Sheets that contain sulfur compared by electron affinity and layer spacing

Below are electron affinity and layer spacing for 12 sheets that contain sulfur. All numbers come from HSE06+D3 calculations run in VASP.

| crystal | form | electron affinity (eV) | layer spacing (Å) |
|---|---|---|---|
| InSbS | 4 layers | 3.644 | 5.72 |
| SbS2 | 4 layers | 3.422 | 5.20 |
| SiS | 2 layers | 4.463 | 7.08 |
| V2Pd3S8 | 2 layers | 5.021 | 6.89 |
| ZrHf4S10 | 2 layers | 5.010 | 6.04 |
| ZrS3 | 2 layers | 4.582 | 9.14 |
| PdPt3S8 | 2 layers | 5.100 | 5.58 |
| SnS2 | 3 layers | 4.928 | 6.14 |
| InS | 3 layers | 4.415 | 8.35 |
| As2Te2S | turned 180°, Te over S | 3.844 | 9.75 |
| Hf2TiSe4S2 | 2 layers | 5.133 | 6.24 |
| SiS2 | 3 layers | 4.749 | 6.00 |

Plotted against each other, layer spacing and electron affinity show no clear pattern for these crystals. Between SbS2 (5.20 Å) and As2Te2S (9.75 Å) lies the whole spread of layer spacing in this table.